Set: 6 crystals that contain cadmium. Quantities: net spin moments per atom. Source: LDA (VWN) calculations in FLEUR. Relaxation of the structures preceded these runs and used PBE. The mean atomic mass was not computed in these runs. It is set by the composition.

```json
[
  {"crystal": "Cr2CdS4 (spinel)", "mean atomic mass (u)": 49, "net moment per atom (μB)": 0.9},
  {"crystal": "CdCoO2 (Pmmm)", "mean atomic mass (u)": 51, "net moment per atom (μB)": 0.0},
  {"crystal": "CdFeCo2 (Heusler)", "mean atomic mass (u)": 72, "net moment per atom (μB)": 1.3},
  {"crystal": "Mn2ZnCd (P4/mmm)", "mean atomic mass (u)": 72, "net moment per atom (μB)": 1.6},
  {"crystal": "MnCd2Rh (Heusler)", "mean atomic mass (u)": 96, "net moment per atom (μB)": 0.9},
  {"crystal": "Mn2CdHg (Heusler)", "mean atomic mass (u)": 106, "net moment per atom (μB)": 0.0}
]
```

The mean atomic mass and the net spin moment per atom show no clear relation in this table.